The table below lists the minimum direct gaps of 12 crystals of space group P4/m, as calculated with HSE06@PBE in GPAW. These calculations start from structures relaxed with a different method, PBEsol. Unlike the other columns, the mean atomic mass is obtained directly from the composition.

```
crystal     mean atomic mass (u)  minimum direct gap (eV)
Sr2ZrSnO6                  48.12                      5.7
Li2TaNbO6                  38.37                      4.2
Li2WSnO6                   41.24                      4.2
Na2TaNbO6                  41.58                      4.2
Li2NbSbO6                  32.45                      4.2
Li2HfWO6                   47.22                      4.1
Sr2ZrPbO6                  56.97                      3.2
TaNbAg2O6                  58.56                      3.1
Cs2BaSnI6                 128.33                      2.2
Cs2SnPbCl6                 80.44                      1.9
Cs2SnPbI6                 135.31                      1.3
Cs2GeSnI6                 121.86                      0.7
```

The mean atomic masses roughly run against the minimum direct gaps, with the lower mean atomic masses found mostly among the crystals of larger minimum direct gap. A counterexample is Sr2ZrSnO6, whose minimum direct gap (5.7 eV) is larger than that of Li2TaNbO6 (4.2 eV) but whose mean atomic mass (48.12 u) is higher than the value for Li2TaNbO6 (38.37 u).

Whether each of these crystals can be synthesised is not established by such calculations. Some are known only as hypothetical structures.